The table lists 11 films with (10-10) faces with their ionisation energy, electron affinity and minimum direct gap. We calculated these values with HSE06@PBE, using GPAW. Before computing these properties, we relaxed each structure with r2SCAN.

| crystal | crystal structure | film | ionisation energy (eV) | electron affinity (eV) | minimum direct gap (eV) |
|---|---|---|---|---|---|
| ZnTe(10-10) | P6_3mc | 7.4 Å | 5.7 | 3.43 | 2.25 |
| CsICl2(10-10) | R-3m | 7.2 Å | 6.7 | 3.35 | 3.35 |
| AlN(10-10) | wurtzite | 10.8 Å | 6.5 | 2.58 | 4.04 |
| Al2GaB3N6(10-10) | P31m | 12.8 Å | 5.8 | 2.09 | 3.73 |
| MgZn2Cd3O6(10-10) | P31m | 15.2 Å | 6.9 | 4.80 | 2.09 |
| SiC(10-10) | P6_3mc | 10.7 Å, H-capped | 5.6 | 2.00 | 3.58 |
| ZnS(10-10) | P6_3mc | 7.7 Å | 5.8 | 3.77 | 2.06 |
| Cd2SeS(10-10) | P6_3mc | 7.3 Å | 6.3 | 4.40 | 1.88 |
| GaAs(10-10) | wurtzite | 13.7 Å | 5.2 | 3.71 | 1.50 |
| GaP(10-10) | wurtzite | 16.6 Å | 5.6 | 3.54 | 2.22 |
| ZnO(10-10) | wurtzite | 5.6 Å | 7.3 | 4.33 | 2.98 |

We observe an inverse trend between the minimum direct gap and the electron affinity. Exceptions may occur. MgZn2Cd3O6(10-10) and GaAs(10-10) form an exception. MgZn2Cd3O6(10-10) leads in minimum direct gap, with 2.09 eV against 1.50 eV. Its electron affinity is larger nonetheless, with 4.80 eV against 3.71 eV. Among these crystals, the minimum direct gap is largest for AlN(10-10) (4.04 eV). It is smallest for GaAs(10-10) (1.50 eV).